The table lists minimum direct gap and ionisation energy for 7 films that contain magnesium, calculated with HSEsol in VASP. Relaxation of the structures was done earlier with HSE06.

```
crystal           crystal structure    film  minimum direct gap (eV)  ionisation energy (eV)
MgSnPbSe3(11-20)               P3m1   6.2 Å                      1.0                     4.9
Sr2MgSb2(110)                Cmc2_1   9.2 Å                      1.2                     3.4
Mg2Zn2HgSe5(100)              I-4m2   8.3 Å                      2.2                     6.1
MgS(11-20)                 wurtzite   6.0 Å                      4.2                     6.9
Mg6Se5S(010)                   C2/m  11.5 Å                      2.1                     5.6
MgCN2(11-20)               P6_3/mmc   6.5 Å                      4.7                     6.3
Mg2ZnCdO4(11-20)               P3m1   5.0 Å                      3.1                     6.4
```

Crystals whose ionisation energy is higher tend to have a larger minimum direct gap as well. This does not hold for MgSnPbSe3(11-20) and Sr2MgSb2(110). Although MgSnPbSe3(11-20) has the higher ionisation energy (4.9 eV against 3.4 eV), its minimum direct gap of 1.0 eV is smaller than the 1.2 eV of Sr2MgSb2(110). The ionisation energy of MgCN2(11-20) (6.3 eV) is close to that of Mg2ZnCdO4(11-20) (6.4 eV), while the minimum direct gaps differ clearly (4.7 eV and 3.1 eV). The ionisation energy spans from 3.4 eV for Sr2MgSb2(110) to 6.9 eV for MgS(11-20).